The table below lists the mean nearest-neighbour distance and surface energy of 15 films that contain silicon, all calculated with PET-OMAD-S in UPET 0.3.1.

| crystal | crystal structure | film | mean nearest-neighbour distance (Å) | surface energy (J/m²) |
|---|---|---|---|---|
| Zr3Ru2WSi3(010) | Amm2 | 11.9 Å | 2.5500 | 2.52 |
| SiGeO4(001) | P-42_1m | 11.1 Å | 1.7976 | 2.51 |
| NbV2Si6(001) | C222 | 12.8 Å | 2.4754 | 2.19 |
| TiTaSi4(100) | Amm2 | 3.5 Å | 2.4807 | 2.16 |
| TiTaSi2(010) | P-6m2 | 4.4 Å | 2.5772 | 1.98 |
| MoSiC2(11-20) | P6_3mc | 7.8 Å | 1.8771 | 1.97 |
| ScCuSi(10-10) | P-62m | 16.4 Å | 2.5334 | 1.94 |
| Co2NiSi6(100) | Immm | 3.8 Å | 2.2734 | 1.80 |
| WSiO4(100) | Cmmm | 12.7 Å | 1.8120 | 1.79 |
| PdPtSi2(010) | P2_1/m | 7.2 Å | 2.3802 | 1.63 |
| ScHfSi(11-20) | P6_3/mmc | 9.3 Å | 2.7893 | 1.40 |
| ZrSiO4(001) | I4_1/a | 13.1 Å | 1.7357 | 1.05 |
| Si2Ge3C(11-20) | P3m1 | 7.4 Å | 2.1442 | 0.95 |
| SiGe2Pb(11-20) | R3m | 6.3 Å | 2.5101 | 0.65 |
| BaSi2(11-20) | CdI2 type | 10.2 Å | 2.7111 | 0.53 |

The mean nearest-neighbour distance ranges from 1.7357 Å for ZrSiO4(001) to 2.7893 Å for ScHfSi(11-20). Knowing the mean nearest-neighbour distance of a crystal in this set says little about its surface energy. For Zr3Ru2WSi3(010) and SiGe2Pb(11-20) the mean nearest-neighbour distance is nearly the same, 2.5500 Å and 2.5101 Å, whereas the surface energy differs clearly: 2.52 J/m² for Zr3Ru2WSi3(010) and 0.65 J/m² for SiGe2Pb(11-20).